Computed values of elastic constant C12 and Young's modulus across crystals that contain nitrogen

The following table contains 8 crystals that contain nitrogen. For each, the elastic constant C12 and Young's modulus were computed with PBEsol in the unnamed plane-wave code.

| crystal | C12 (GPa) | Young's modulus (GPa) |
|---|---|---|
| Y2AlN3 (P6_3mc) | 110.4 | 101.96 |
| Ga2AsN (P3m1) | 71.8 | 113.94 |
| Ga2InN3 (P6_3mc) | 110.2 | 207.47 |
| ZrHf2N4 (R3m) | 163.6 | 240.06 |
| YSc2GaN4 (I4/mmm) | 88.9 | 303.36 |
| ZrHfNb2N4 (I-4m2) | 124.3 | 373.58 |
| Nb5MoN6 (P-6m2) | 225.4 | 490.15 |
| TaV2N3 (R32) | 216.7 | 615.24 |

Crystals with a higher Young's modulus tend to have a higher elastic constant C12 as well, although the relation is not strict. One departure from the trend concerns YSc2GaN4 and Y2AlN3. With a Young's modulus of 303.36 GPa, YSc2GaN4 lies above Y2AlN3 at 101.96 GPa, but its elastic constant C12, 88.9 GPa, is lower than that of Y2AlN3, 110.4 GPa. The mean Young's modulus is 208.26 GPa for the 3 crystals that contain gallium and 364.20 GPa for all other crystals in the table. The Young's modulus ranges from 101.96 GPa for Y2AlN3 to 615.24 GPa for TaV2N3.